Films that contain germanium: electron affinity and ionisation energy

In CP2K 2026.2, with PBEsol, the electron affinity and ionisation energy were calculated for 7 films that contain germanium, and the table reports the results. The crystal structures had been relaxed with PBE before these calculations.

```
crystal	crystal structure	film	electron affinity (eV)	ionisation energy (eV)
CoIrSiGe(100)	P2_1	4.6 Å	4.824	4.86
Ge3Sn(11-20)	R3m	6.4 Å, H-capped	3.740	4.61
Si2Ge3Sn(11-20)	P3m1	6.1 Å, H-capped	3.078	4.42
ZnGeN2(11-20)	R3m	9.7 Å	5.146	5.43
Si2GeN4(010)	P2_1/m	4.5 Å	5.532	6.11
Sc2GeTe3Se(010)	Imm2	5.9 Å	4.130	4.58
HfGeO4(010)	Cmmm	6.7 Å	5.727	7.58
```

The highest ionisation energy in the table belongs to HfGeO4(010) (7.58 eV), the lowest to Si2Ge3Sn(11-20) (4.42 eV). Crystals with a larger electron affinity mostly have a higher ionisation energy as well. An exception is Sc2GeTe3Se(010) against Ge3Sn(11-20): Sc2GeTe3Se(010) has the larger electron affinity of the two (4.130 eV against 3.740 eV), yet its ionisation energy of 4.58 eV is lower than that of Ge3Sn(11-20) (4.61 eV).